This table holds calculated values of the maximum shift of a host atom and defect formation energy for 13 point defects in crystals that contain tin. All calculations used PBEsol and were run in VASP.

```
crystal      crystal structure                                                                        defect  max. shift of a host atom (Å)  defect formation energy (eV)
Si3Sn                     Cmcm                                              F interstitial, cell of 33 atoms                          1.003                          -2.1
SnSe                 rock salt                                                  Sn vacancy, cell of 31 atoms                          0.065                           0.0
SiGeSn2                  P-4m2  Sn-on-Ge antisite, +0.5% biaxial strain in the (001) plane, cell of 32 atoms                          0.127                           0.1
MgZnSn2O6                   R3                                              H interstitial, cell of 41 atoms                          0.248                           1.1
Si4Ge3Sn2C3               P3m1                             Sn-on-Ge antisite (site 2 of 3), cell of 36 atoms                          0.149                           1.1
SnGeSiC                 P6_3mc                                           Sn-on-Si antisite, cell of 32 atoms                          0.189                           1.4
Sn                     diamond                                             Sn interstitial, cell of 33 atoms                          1.894                           1.7
Sn4Se5S3                    Cm                    Se-on-Sn antisite (next to 3 S and 3 Se), cell of 24 atoms                          0.059                           1.7
Si4GeSnN8                   Pm                             Ge-on-Si antisite (site 3 of 4), cell of 28 atoms                          0.106                           2.2
Co3Sn2S2                  R-3m                             Co-on-Sn antisite (6-fold site), cell of 28 atoms                          0.100                           2.7
Li2SnN2                  P-3m1                                           Li-on-Sn antisite, cell of 30 atoms                          0.183                           3.4
Si7Sn                     Cmm2                                    Si vacancy (site 3 of 5), cell of 23 atoms                          0.226                           3.5
Mg2GeSnO6                   R3                             Ge-on-Mg antisite (site 1 of 2), cell of 40 atoms                          0.190                           4.8
```

In this table, the defect formation energy and the maximum shift of a host atom show no clear relation. The largest maximum shift of a host atom belongs to the Sn interstitial in Sn, at 1.894 Å. The smallest belongs to the Se-on-Sn antisite in Sn4Se5S3, at 0.059 Å. The defects are neutral, and their energies are for atoms exchanged with the pure elements.